Calculations with PBEsol in Quantum ESPRESSO were carried out for 8 crystals of space group Imm2, and the resulting Young's modulus, minimum direct gap and maximum zone-centre phonon frequency without LO shift are tabulated below.

\begin{tabular}{lrrr}
\hline
crystal & Young's modulus (GPa) & minimum direct gap (eV) & max. phonon at Γ, no LO shift (cm⁻¹) \\
\hline
Al3SbAsP & 93.75 & 1.11 & 401.1 \\
Ga2BP3 & 174.54 & 1.03 & 697.2 \\
Al3In2As4P & 88.91 & 0.98 & 392.8 \\
Al2GaSbP2 & 101.09 & 0.70 & 414.3 \\
GaB2P3 & 247.82 & 0.63 & 742.3 \\
Al3BiAs2 & 83.90 & 0.58 & 349.0 \\
LaScInN3 & 97.85 & 0.40 & 494.0 \\
Al3P2N & 146.66 & 0.24 & 655.5 \\
\hline
\end{tabular}

At one end of the range lies GaB2P3, whose Young's modulus of 247.82 GPa is the highest in the table. At the other end lies Al3BiAs2, with 83.90 GPa. As a rule, though not without exceptions, the maximum zone-centre phonon frequency without LO shift is higher for those crystals whose Young's modulus is higher.

If Al2GaSbP2 is compared with LaScInN3, the tendency is seen to be reversed. The Young's modulus of Al2GaSbP2 (101.09 GPa) is higher than that of LaScInN3 (97.85 GPa), whereas its maximum zone-centre phonon frequency without LO shift (414.3 cm⁻¹) is lower than that of LaScInN3 (494.0 cm⁻¹). A mean Young's modulus of 174.48 GPa is obtained for the 3 crystals that contain gallium, and one of 102.21 GPa for the rest.